## The maximum zone-centre phonon frequency without LO shift and minimum optical phonon frequency of crystals that contain antimony

This table holds calculated values, not measured ones: the maximum zone-centre phonon frequency without LO shift and minimum optical phonon frequency of 9 crystals that contain antimony, obtained with PET-MAD-S 1.6 in UPET. The column for mean atomic mass needs no calculation. It follows from the formula of each crystal.

| crystal | structure | max. phonon at Γ, no LO shift (cm⁻¹) | min. optical phonon at Γ (cm⁻¹) | mean atomic mass (u) |
|---|---|---|---|---|
| Ga6Bi5Sb | Cm | 201 | 36.6 | 132 |
| MgCuSb | half-Heusler | 212 | 165.1 | 70 |
| LiSbSe2 | R-3m | 245 | -26.6 | 72 |
| GaIn5SbAs5 | P3m1 | 246 | 27.4 | 95 |
| YGeSbS4 | I-4m2 | 257 | -196.8 | 59 |
| BaHfSb2S2 | P4mm | 291 | -112.2 | 104 |
| AlGa2Sb2As | C222_1 | 349 | 64.1 | 81 |
| AlGaSbP3 | Imm2 | 413 | 21.6 | 52 |
| Al2GaBSb4 | Cm | 516 | 55.4 | 78 |

Knowing the minimum optical phonon frequency of a crystal in this table tells me little about its mean atomic mass. The minimum optical phonon frequency ranges from -196.8 cm⁻¹ for YGeSbS4 to 165.1 cm⁻¹ for MgCuSb.

A negative entry in this table of phonon frequencies stands for an imaginary frequency, and such a frequency tells us that the structure, as given, is not stable. I should add that such calculations leave open whether each of these crystals can be made. Some of them exist only on paper.